### Computed volume per atom and maximum zone-centre phonon frequency without LO shift of crystals that contain zirconium

Using the unnamed code at the r2SCAN level, we obtain the volume per atom and maximum zone-centre phonon frequency without LO shift of 14 crystals that contain zirconium, listed in the table. The column for the mean atomic mass follows from each formula and needs no calculation.

| crystal | volume per atom (Å³) | max. phonon at Γ, no LO shift (cm⁻¹) | mean atomic mass (u) |
|---|---|---|---|
| ZrHf3Se8 (P2/m) | 25.389 | 260.91 | 104.9 |
| Zr2RuSi (P6_3/mmc) | 18.926 | 386.24 | 77.9 |
| ZrOs (CsCl type) | 17.523 | 183.98 | 140.7 |
| ZrCo (CsCl type) | 16.530 | 193.57 | 75.1 |
| ZrCuSi2 (P4/nmm) | 15.468 | 359.09 | 52.7 |
| ZrGeO4 (I-4m2) | 12.401 | 729.07 | 38.0 |
| Zr3HfN4 (P4/mmm) | 11.943 | 509.39 | 63.5 |
| Zr3PbO4F6 (Fm-3m) | 11.711 | 663.79 | 47.1 |
| ZrHfSi2O8 (C222) | 11.314 | 904.65 | 37.8 |
| ZrAlCN (P4/mmm) | 11.194 | 619.39 | 36.1 |
| ZrVC2 (P4/mmm) | 11.097 | 728.75 | 41.5 |
| ZrTiGe2O8 (Immm) | 10.509 | 832.01 | 34.4 |
| Zr2SiGeO8 (I-4) | 10.175 | 858.14 | 34.3 |
| ZrSiO4 (P2_1/c) | 10.047 | 851.33 | 30.6 |

- In most cases a higher mean atomic mass comes with a larger volume per atom.
- Zr3PbO4F6 departs from this tendency. Its mean atomic mass is higher than that of ZrGeO4 (47.1 u against 38.0 u), but its volume per atom is smaller (11.711 Å³ against 12.401 Å³).
- Another exception concerns ZrVC2 and ZrHfSi2O8. The mean atomic mass of ZrVC2 reaches 41.5 u, while that of ZrHfSi2O8 is 37.8 u, but the volume per atom of ZrVC2 is smaller at 11.097 Å³ compared with 11.314 Å³ for ZrHfSi2O8.
- Averaging over the 6 crystals that contain oxygen, we obtain a volume per atom of 11.026 Å³. The remaining crystals average 16.009 Å³.
- ZrHf3Se8 has the largest volume per atom in the table (25.389 Å³), and ZrSiO4 has the smallest volume per atom (10.047 Å³).